**Crystals that contain bismuth: mean nearest-neighbour distance, minimum direct gap, density and formation energy**

Calculations with PBE+D4 in CP2K give the mean nearest-neighbour distance, minimum direct gap, density and formation energy of the 19 crystals that contain bismuth listed here.

| crystal | structure | mean nearest-neighbour distance (Å) | minimum direct gap (eV) | density (g/cm³) | formation energy (eV/atom) |
|---|---|---|---|---|---|
| BiSbS3 | R3m | 2.75 | 0.249 | 5.8 | -0.38 |
| AlBBiAs | P3m1 | 2.26 | 0.278 | 6.1 | 0.23 |
| Cu2BiSbO4 | P2_1/m | 2.07 | 0.562 | 7.5 | -0.68 |
| CuBiCl4 | C2/m | 2.62 | 0.705 | 4.5 | -0.79 |
| Cu2BiSbS4 | P2_1/m | 2.35 | 0.762 | 5.8 | -0.35 |
| AuBiCl4 | C2/m | 2.70 | 1.098 | 5.3 | -0.66 |
| Al4BiSb3 | P-4m2 | 2.68 | 1.108 | 4.7 | -0.03 |
| BiSbO4 | P2_1/c | 2.03 | 1.260 | 7.2 | -1.07 |
| Bi2SeO2 | I4/mmm | 2.52 | 1.486 | 9.4 | -1.06 |
| AgBiCl4 | C2/m | 2.73 | 1.694 | 4.6 | -0.89 |
| KBiO2 | R-3m | 2.54 | 1.707 | 6.6 | -1.36 |
| RbKBi2O4 | C2 | 2.32 | 1.749 | 6.1 | -1.34 |
| KBiS2 | R-3m | 2.93 | 1.794 | 4.8 | -0.91 |
| LiBiCl4 | C2/m | 2.64 | 3.056 | 3.8 | -1.37 |
| BiAsO4 | P2_1/c | 1.84 | 3.167 | 7.0 | -1.17 |
| BaBiIO2 | Cmcm | 2.61 | 3.178 | 6.5 | -1.98 |
| Rb2NaBiF6 | P4/mmm | 2.40 | 3.270 | 4.3 | -2.59 |
| K2NaBiF6 | P4/mmm | 2.37 | 3.316 | 3.6 | -2.57 |
| BiPO4 | P2_1/c | 1.70 | 3.622 | 6.7 | -1.88 |

- Of the crystals in the table, BiPO4 has the largest minimum direct gap at 3.622 eV, and BiSbS3 has the smallest, at 0.249 eV.
- The minimum direct gap and the formation energy broadly move in opposite directions: where the minimum direct gap is larger, the formation energy is mostly lower.
- The trend does not hold everywhere. Compared with Cu2BiSbO4, Al4BiSb3 has a larger minimum direct gap (1.108 eV against 0.562 eV), but its formation energy is higher (-0.03 eV/atom against -0.68 eV/atom).